We calculated the mean nearest-neighbour distance and density of 12 crystals that contain indium with PBEsol, using the unnamed plane-wave code, and collect the results in the table below. Unlike the other columns, the mean atomic mass does not result from the calculations and is obtained from the formula alone.

```
crystal     structure  mean nearest-neighbour distance (Å)  mean atomic mass (u)  density (g/cm³)
Ba2InPO6       P4/mmm                                 2.04                    52              6.6
In2CO            P3m1                                 2.18                    64              6.5
AlIn2BP4           Cm                                 2.22                    49              4.0
Sc3InN4          Cmmm                                 2.23                    38              5.5
AlIn3P3N         P3m1                                 2.34                    60              4.6
Al3Ga2InP6       P3m1                                 2.38                    43              3.4
InAgAsCl         P3m1                                 2.54                    83              5.1
AlGaIn2Se6      P-6m2                                 2.57                    80              5.5
AlGaIn3Sb5        R3m                                 2.73                   105              5.4
In2Cu2SnSb      P-4m2                                 2.75                   100              7.7
In4Ni          I4/mmm                                 2.87                   104              8.2
Cs2InSbBr6      Fm-3m                                 3.07                    98              4.3
```

Among the crystals considered, Cs2InSbBr6 has the largest mean nearest-neighbour distance (3.07 Å), whereas Ba2InPO6 has the smallest mean nearest-neighbour distance (2.04 Å). A higher mean atomic mass is, for most of the crystals, accompanied by a larger mean nearest-neighbour distance. This trend is not without exceptions. In2CO has a higher mean atomic mass than Al3Ga2InP6 (64 u against 43 u), yet its mean nearest-neighbour distance is smaller (2.18 Å against 2.38 Å).